### Values of lattice parameter a, maximum atomic spin moment, degree of spin polarisation near the Fermi level and density of states near the Fermi level for crystals of space group Fm-3m that contain ruthenium

Calculations with PBE, performed in SIESTA, provide the lattice parameter a, maximum atomic spin moment, degree of spin polarisation near the Fermi level and density of states near the Fermi level of the 7 crystals of space group Fm-3m that contain ruthenium shown below.

| crystal | a (Å) | max. spin moment of an atom (μB) | degree of spin polarisation (%) | DOS within 0.2 eV of the Fermi level (states/eV per atom) |
|---|---|---|---|---|
| Ba2NbRuO6 | 8.1579 | 0.7 | 84 | 0.344 |
| AlRu3 | 6.0940 | 1.0 | 8 | 0.942 |
| Cu3Ru | 5.8771 | 1.2 | 64 | 1.098 |
| BaSrRu2O6 | 8.0238 | 1.2 | 4 | 0.508 |
| Ba2TiRuO6 | 8.0542 | 1.3 | 82 | 0.251 |
| Ba2ZrRuO6 | 8.2583 | 1.4 | 97 | 0.265 |
| Ba2RuSnO6 | 8.2976 | 1.6 | 80 | 0.470 |

The largest lattice parameter a belongs to Ba2RuSnO6 (8.2976 Å), the smallest to Cu3Ru (5.8771 Å). A larger lattice parameter a tends to go with a lower density of states near the Fermi level, although the relation is not strict. Against this tendency, the density of states near the Fermi level of Ba2RuSnO6 is higher than that of Ba2TiRuO6, 0.470 states/eV per atom as opposed to 0.251 states/eV per atom, even though Ba2RuSnO6 has the larger lattice parameter a of the two (8.2976 Å as opposed to 8.0542 Å).